Crystals of space group P-62m: minimum direct gaps

For 6 crystals of space group P-62m, the table gives the minimum direct gaps as calculated with r2SCAN. The calculations were run in GPAW. I should mention that the geometries were relaxed with PBEsol before these calculations were done. The mean atomic mass column does not come from the calculations but from the chemical formula.

```
crystal,mean atomic mass (u),minimum direct gap (eV)
Mg4AsCl5,34.94,3.193
Mg4AsI5,80.66,1.956
NaS,27.52,2.127
Cs5NaSe3,102.72,1.639
K5NaSe3,50.60,1.666
Rb5NaSe3,76.36,1.554
```

The smallest minimum direct gap belongs to Rb5NaSe3, at 1.554 eV. The largest belongs to Mg4AsCl5, at 3.193 eV. There is a general tendency for the minimum direct gap to fall as the mean atomic mass rises, though not in every case. This does not hold for Mg4AsCl5 and NaS. Although Mg4AsCl5 has a higher mean atomic mass, 34.94 u against 27.52 u, its minimum direct gap of 3.193 eV is larger than the 2.127 eV of NaS. If you separate the 3 crystals that contain selenium from the others, the mean minimum direct gap comes to 1.620 eV for them and 2.425 eV for the rest. No uniform trend of the minimum direct gap accompanies the steps down the group in K5NaSe3 1.666 eV, Rb5NaSe3 1.554 eV, Cs5NaSe3 1.639 eV.